Calculated gap between filled and empty levels, change in volume per atom and maximum atomic spin moment for point defects in crystals that contain hafnium

The table gives calculated gap between filled and empty levels, change in volume per atom and maximum atomic spin moment for 9 point defects in crystals that contain hafnium. The calculations were done in the unnamed code at the PBEsol level.

```
crystal    crystal structure                      defect  gap between filled and empty levels (eV)  change in volume (%)  max. spin moment of an atom (μB)
ZrHfO4                 P-4m2                      25% Bi                                      0.09                   3.3                              0.12
HfSiO4              I4_1/amd  Zn-doped, cell of 48 atoms                                      0.05                   1.5                              0.29
ZrHf3O8                 Pmm2  In-doped, cell of 24 atoms                                      0.00                   1.4                              0.12
HfTiO4                  P2/c                    16.7% Bi                                      0.14                   3.8                              0.11
HfO2                P4_2/nmc                     6.25% W                                      1.12                  -0.8                              1.07
Mg2HfSiO6                 R3  Sb-doped, cell of 40 atoms                                      0.17                   0.6                              0.14
HfSnO4                  Pmma                     12.5% N                                      0.64                  -0.7                              0.64
ZrHfTi2O8               Cmm2                       25% V                                      0.03                  -0.8                              0.74
Hf3TiO8                P-43m   Y-doped, cell of 48 atoms                                      0.00                   1.7                              0.04
```

When we compare the change in volume per atom with the maximum atomic spin moment, we see that a larger change in volume per atom usually comes with a smaller maximum atomic spin moment. ZrHfO4 with 25% Bi and Y-doped Hf3TiO8 depart from this pattern. The change in volume per atom is larger for ZrHfO4 with 25% Bi (3.3 %) than for Y-doped Hf3TiO8 (1.7 %), yet the maximum atomic spin moment of ZrHfO4 with 25% Bi, at 0.12 μB, is larger than the 0.04 μB found for Y-doped Hf3TiO8.